Table of work function and surface energy, calculated with vdW-DF-C09 in SIESTA 5.4.2, covering 9 films that contain nickel.

```
crystal         crystal structure    film  work function (eV)  surface energy (J/m²)
NiS(10-10)              NiAs type  11.8 Å                 5.3                   1.02
Ni2Cu3(001)                  Immm  18.6 Å                 4.8                   2.53
NiAs(11-20)             NiAs type   3.6 Å                 4.7                   1.07
Ni2Cu5(100)                  C2/m   4.1 Å                 4.5                   2.66
Ni2Pt(100)                   Immm   6.7 Å                 4.5                   2.99
BaNi2P2(100)               I4/mmm   4.0 Å                 4.4                   1.27
InNi2Sn(110)              Heusler   6.7 Å                 4.4                   1.12
Ga4Ni3(110)                  C2/m  10.9 Å                 4.2                   1.62
In2Ni3Bi2(001)               C2/m  15.4 Å                 4.1                   1.13
```

NiS(10-10) has the largest work function, at 5.3 eV. In2Ni3Bi2(001) has the smallest, at 4.1 eV. Between the work function and the surface energy there is no clear connection in this set.